The table lists the lattice parameter a, formation energy and Poisson's ratio of 6 crystals with the cubic perovskite structure that contain fluorine, calculated with SevenNet-0 in SevenNet 0.13.0.

| crystal | a (Å) | formation energy (eV/atom) | Poisson's ratio |
|---|---|---|---|
| NaAgF3 | 4.346 | -1.66 | 0.4248 |
| BaCuF3 | 4.258 | -2.57 | 0.4058 |
| KCdF3 | 4.475 | -2.42 | 0.3344 |
| CsTlF3 | 4.797 | -2.19 | 0.3206 |
| RbCdF3 | 4.508 | -2.44 | 0.3197 |
| CsCdF3 | 4.568 | -2.44 | 0.3104 |

Of the crystals in the table, NaAgF3 has the highest Poisson's ratio, 0.4248, and CsCdF3 the lowest Poisson's ratio, 0.3104. A larger lattice parameter a is, for the most part, accompanied by a lower Poisson's ratio. NaAgF3 and BaCuF3 go against this tendency: NaAgF3 has the larger lattice parameter a of the two (4.346 Å against 4.258 Å), yet its Poisson's ratio, 0.4248, is higher than that of BaCuF3, 0.4058. For KCdF3 0.3344, RbCdF3 0.3197, CsCdF3 0.3104, the Poisson's ratio decreases each time the changing element is replaced by the one below it in the group.